Computed values for crystals with the bcc structure: density and lattice parameter a

This table covers 9 crystals with the bcc structure. For each, the density and lattice parameter a were computed with PBE+D3(BJ). VASP was used.

```
crystal  density (g/cm³)  a (Å)
Al                   2.8  3.186
Os                  21.8  3.072
Hf                  13.8  3.501
Rb                   1.7  5.557
Se                   6.7  3.392
Cr                   7.7  2.819
K                    0.9  5.160
Fe                   8.4  2.806
Mg                   1.9  3.506
```

The density ranges from 0.9 g/cm³ for K to 21.8 g/cm³ for Os. When the crystals are compared, a larger lattice parameter a is usually matched by a lower density. Against this tendency, the density of Os (21.8 g/cm³) is higher than that of Fe (8.4 g/cm³), although Os has a larger lattice parameter a (3.072 Å against 2.806 Å). The lattice parameter a is almost equal for Hf (3.501 Å) and Mg (3.506 Å). The density, however, is 13.8 g/cm³ for Hf and 1.9 g/cm³ for Mg.